This table lists the minimum direct gaps of 15 crystals that contain sulfur, calculated with PW91 in PySCF 2.15.1. The structures used here come from an earlier relaxation with PBEsol. The mean atomic mass is taken from the formula rather than from the calculations.

| crystal | mean atomic mass (u) | minimum direct gap (eV) |
|---|---|---|
| Na2S (antifluorite) | 26.0 | 2.5 |
| Al2S3 (Cc) | 30.0 | 2.9 |
| CaS (rock salt) | 36.1 | 3.2 |
| K2S (antifluorite) | 36.8 | 2.8 |
| Li3BiS3 (R3c) | 46.6 | 2.7 |
| ZrS2 (P4_2/nmc) | 51.8 | 0.9 |
| Zn3CdS4 (P3m1) | 54.6 | 1.6 |
| Zn2SeS (P3m1) | 60.4 | 1.4 |
| CdZnS2 (P3m1) | 60.5 | 1.4 |
| CdS (wurtzite) | 72.2 | 1.2 |
| InS (Pnnm) | 73.4 | 1.5 |
| GaBiS3 (R3c) | 75.0 | 0.9 |
| Cd4Te2SeS (Pm) | 102.0 | 0.2 |
| Pb6SeS5 (C2/m) | 123.5 | 0.2 |
| Tl3AsSe2S (Cm) | 125.4 | 0.4 |

Crystals with a larger minimum direct gap tend to have a lower mean atomic mass. InS doesn't follow this tendency: its minimum direct gap is larger than that of ZrS2 (1.5 eV against 0.9 eV), yet its mean atomic mass is higher (73.4 u against 51.8 u). For the 4 crystals that contain selenium, the mean minimum direct gap comes to 0.6 eV. The remaining crystals average 2.0 eV.